Screening of films with (110) faces: mean nearest-neighbour distance, density of states near the Fermi level and work function

This table reports calculated mean nearest-neighbour distance, density of states near the Fermi level and work function for 6 films with (110) faces. All values come from PBEsol calculations performed in VASP.

```
crystal	crystal structure	film	mean nearest-neighbour distance (Å)	DOS within 0.2 eV of the Fermi level (states/eV per atom)	work function (eV)
FeCoNiPt(110)	Pmm2	4.2 Å	2.4243	1.0	5.2
BeOs2Si(110)	–	8 Å, Be at the surface	2.4464	0.7	5.1
Au2W3(110)	–	11 Å, Au at the surface	2.7101	0.7	5.2
Sn(110)	–	12 Å, Sn at the surface	2.9994	0.6	4.4
Al2NiPt(110)	P4/mmm	10.5 Å	2.4915	0.4	4.9
Al(110)	–	7 Å, Al at the surface	2.7719	0.4	4.0
```

Crystals with a larger mean nearest-neighbour distance tend to have a smaller work function, although the trend is not without exceptions. An exception is Au2W3(110). Its mean nearest-neighbour distance (2.7101 Å) is larger than that of BeOs2Si(110) (2.4464 Å), yet its work function, 5.2 eV, is larger than the 5.1 eV of BeOs2Si(110). The largest mean nearest-neighbour distance in the table belongs to Sn(110), with 2.9994 Å. At the other end of the range lies FeCoNiPt(110), with 2.4243 Å.